Listed are 10 crystals that contain titanium with their maximum zone-centre phonon frequency without LO shift, Young's modulus and Poisson's ratio, as calculated with MACE-MPA-0 in MACE.

| crystal | max. phonon at Γ, no LO shift (cm⁻¹) | Young's modulus (GPa) | Poisson's ratio |
|---|---|---|---|
| CaLa2TiO6 (P2_1/c) | 638 | 164 | 0.30 |
| TiNbCo4 (F-43m) | 345 | 181 | 0.35 |
| TiAlIr (I4mm) | 323 | 192 | 0.31 |
| ZrTi3Si4 (Cmc2_1) | 438 | 217 | 0.25 |
| NaLaTi2O6 (P4/mmm) | 781 | 245 | 0.28 |
| Ti6NO2 (P-31m) | 486 | 253 | 0.28 |
| Ti2GeSnO8 (Cmm2) | 761 | 255 | 0.28 |
| ZrTiMoSi6 (P2) | 380 | 286 | 0.25 |
| TiSi2GeO8 (Imm2) | 876 | 377 | 0.24 |
| Ti5CN4 (C2/m) | 632 | 457 | 0.21 |

Crystals with a higher Poisson's ratio generally have a lower Young's modulus. The tendency does not hold for Ti2GeSnO8 and ZrTi3Si4: the Poisson's ratio of Ti2GeSnO8 is higher (0.28 against 0.25), while its Young's modulus is higher (255 GPa against 217 GPa). TiNbCo4 has the highest Poisson's ratio in the table, at 0.35, and Ti5CN4 the lowest, at 0.21. The mean Poisson's ratio is 0.25 for the 3 crystals that contain silicon and 0.29 for the remainder.